Collected here are the formation energy, band gap and density of 10 crystals of space group R3, as obtained from PBE calculations in VASP 6.6.1.

| crystal | formation energy (eV/atom) | band gap (eV) | density (g/cm³) |
|---|---|---|---|
| Ru4SiSn3 | -0.105 | 0.000 | 9.858 |
| Pd4TeS7 | -0.186 | 0.000 | 5.769 |
| Ga6AsP5 | -0.397 | 1.150 | 4.214 |
| Ga4Ni3Pt | -0.458 | 0.000 | 9.997 |
| AlGa2P3 | -0.483 | 1.470 | 3.439 |
| Co6NiPtSi8 | -0.540 | 0.000 | 7.572 |
| Co8Si7Ge | -0.551 | 0.000 | 6.951 |
| Al3GaS6 | -0.887 | 1.860 | 3.199 |
| Cr3FeO6 | -1.801 | 0.270 | 5.183 |
| MgTiGeSnO6 | -2.102 | 1.178 | 4.928 |

With 9.997 g/cm³, Ga4Ni3Pt shows the highest density of the set, whereas Al3GaS6, at 3.199 g/cm³, shows the lowest density. A tendency can be seen for the density to be lower in crystals whose band gap is larger. An exception to the tendency is found in MgTiGeSnO6 and Ga6AsP5, where the band gap is larger for MgTiGeSnO6 (1.178 eV versus 1.150 eV) while the density of MgTiGeSnO6 is higher (4.928 g/cm³ versus 4.214 g/cm³). Taken on their own, the 3 crystals that contain silicon give a mean density of 8.127 g/cm³, against 5.247 g/cm³ for the rest.